The table lists density of states near the Fermi level, outward shift of the neighbours and defect formation energy for 10 titanium vacancies in crystals that contain nitrogen. All values were calculated with PBEsol in Quantum ESPRESSO.

| crystal | crystal structure | defect | DOS within 0.4 eV of the Fermi level (states/eV per atom) | mean outward shift of neighbours (Å) | defect formation energy (eV) |
|---|---|---|---|---|---|
| HfTi2CN2 | P-3m1 | Ti vacancy, cell of 23 atoms | 0.18 | 0.08 | 5.38 |
| Hf2Ti2NbN5 | Cm | Ti vacancy (site 2 of 2), cell of 29 atoms | 0.33 | 0.09 | 2.88 |
| ZrTiN2 | C2/m | Ti vacancy (site 2 of 2), cell of 23 atoms | 0.33 | 0.12 | 3.45 |
| Ti2CN | R-3m | Ti vacancy (next to 6 C), cell of 31 atoms | 0.30 | 0.05 | 8.18 |
| Ti4C3N | Pm-3m | Ti vacancy (next to 6 C), cell of 31 atoms | 0.27 | 0.04 | 8.38 |
| Ti3Zn3N | Fd-3m | Ti vacancy, cell of 27 atoms | 0.67 | 0.07 | 3.46 |
| Ti4CN3 | P4/mmm | Ti vacancy (next to 4 C and 2 N), cell of 31 atoms | 0.31 | 0.04 | 6.16 |
| Zr2TiN3 | P-3m1 | Ti vacancy, cell of 23 atoms | 0.31 | 0.10 | 3.96 |
| Zr2HfTiN4 | R3m | Ti vacancy, cell of 31 atoms | 0.29 | 0.10 | 3.53 |
| Ti2W3CN4 | P3m1 | Ti vacancy (site 1 of 2), cell of 39 atoms | 0.30 | 0.09 | 3.02 |

Where the outward shift of the neighbours is larger, the defect formation energy is usually lower. Against this trend, the defect formation energy of the Ti vacancy in ZrTiN2 (3.45 eV) is higher than that of the Ti vacancy in Hf2Ti2NbN5 (2.88 eV), even though the outward shift of the neighbours of the Ti vacancy in ZrTiN2 (0.12 Å) is larger than that of the Ti vacancy in Hf2Ti2NbN5 (0.09 Å).

The tendency is also broken by the Ti vacancy in Zr2TiN3 and the Ti vacancy in Ti3Zn3N. The outward shift of the neighbours of the Ti vacancy in Zr2TiN3 is larger than that of the Ti vacancy in Ti3Zn3N (0.10 Å compared with 0.07 Å), yet the Ti vacancy in Zr2TiN3 shows a higher defect formation energy (3.96 eV compared with 3.46 eV). The 3 crystals that contain zirconium have a mean outward shift of the neighbours of 0.11 Å, the others a mean of 0.07 Å.

The defects are neutral. Their energies are for atoms exchanged with the pure elements.